### Computed maximum instantaneous d-shell moment and band gap of crystals of space group P2/c

Below are maximum instantaneous d-shell moment and band gap of 8 crystals of space group P2/c, calculated with PBEsol+DMFT using w2dynamics 1.1.5 on the bands of Quantum ESPRESSO 7.5. Geometries come from a prior relaxation with r2SCAN. The calculations assume a paramagnet at 600 K.

```
crystal	max. instantaneous moment of a d shell (μB)	band gap (eV)
NiWO4	1.886	3.2
NbMoAs4	1.755	0.0
HfTiO	1.549	0.0
VInO4	1.454	2.4
VGaO4	1.446	2.3
NbInO4	1.355	4.6
Co2CuPtO4	1.045	0.0
NiWS4	0.989	0.0
```

No clear trend links band gap to maximum instantaneous d-shell moment in this set.